We calculate the maximum atomic spin moment and band gap of 6 crystals that contain hydrogen. We use r2SCAN+rVV10 and run the calculations in VASP. The table below shows the results. All structures are first relaxed with r2SCAN. Only then do we compute the values. The formula fixes the mean atomic mass. The calculations do not produce it.

| crystal | structure | mean atomic mass (u) | max. spin moment of an atom (μB) | band gap (eV) |
|---|---|---|---|---|
| MnH4Br2O2 | C2/m | 27.9 | 4.54 | 2.93 |
| FeHO2 | Pmn2_1 | 22.2 | 4.19 | 0.53 |
| CrHO2 | Cmcm | 21.3 | 2.90 | 1.79 |
| CrHO2 | Pnma | 21.3 | 2.91 | 2.05 |
| CrHO2 | I4/m | 21.3 | 2.90 | 1.30 |
| CrHO2 | Pmn2_1 | 21.3 | 2.92 | 2.01 |

Crystals with a higher mean atomic mass mostly have a larger maximum atomic spin moment as well.